## Table of maximum zone-centre phonon frequency without LO shift and Poisson's ratio for crystals with the spinel structure

The table lists the maximum zone-centre phonon frequency without LO shift and Poisson's ratio of 8 crystals with the spinel structure, all calculated with PBEsol in the unnamed code.

```
crystal   max. phonon at Γ, no LO shift (cm⁻¹)  Poisson's ratio
Co2NiTe4                                   251            0.321
Sc2ZnO4                                    620            0.295
MgIn2O4                                    578            0.315
MnGa2O4                                    667            0.343
CaIn2O4                                    580            0.364
TiCo2O4                                    714            0.380
MgRh2O4                                    606            0.375
ZnGa2O4                                    682            0.309
```

The highest maximum zone-centre phonon frequency without LO shift belongs to TiCo2O4 (714 cm⁻¹), the lowest maximum zone-centre phonon frequency without LO shift to Co2NiTe4 (251 cm⁻¹). Knowing the Poisson's ratio of a crystal here says little about its maximum zone-centre phonon frequency without LO shift.